Each row of the table below is one of 9 crystals that contain aluminium. The columns give the band gap and effective hole mass, which we calculated with PBEsol in CP2K. The structures used here came from an earlier relaxation with LDA.

\begin{tabular}{lrr}
\hline
crystal & band gap (eV) & hole mass (mₑ) \\
\hline
AlGaInAs3 (Cm) & 0.6 & 0.11 \\
VAlPb2O6 (Amm2) & 0.8 & 0.37 \\
Al3Sb2As (Imm2) & 0.9 & 0.20 \\
Al2Cu2Se3S (C2) & 1.1 & 0.36 \\
Al4InBN6 (P3m1) & 1.5 & 0.74 \\
Al4GaInN6 (P3m1) & 1.6 & 0.76 \\
AlGaO3 (C2/m) & 3.3 & 4.03 \\
Sc2AlGaO6 (P-6m2) & 3.3 & 1.10 \\
ScAlO3 (C2/m) & 4.0 & 1.99 \\
\hline
\end{tabular}

Looking down the band gap column, we found the largest value for ScAlO3 (4.0 eV) and the smallest for AlGaInAs3 (0.6 eV). Next we compared the band gap with the effective hole mass. Crystals with a larger band gap mostly had a larger effective hole mass as well, though not in every case. The trend breaks for Al3Sb2As and VAlPb2O6. Although the band gap of Al3Sb2As is larger (0.9 eV, compared with 0.8 eV for VAlPb2O6), the effective hole mass of Al3Sb2As is smaller (0.20 mₑ, compared with 0.37 mₑ). We split the table into two groups. The 4 crystals that contain oxygen had a mean band gap of 2.9 eV, and the rest had a mean of 1.1 eV.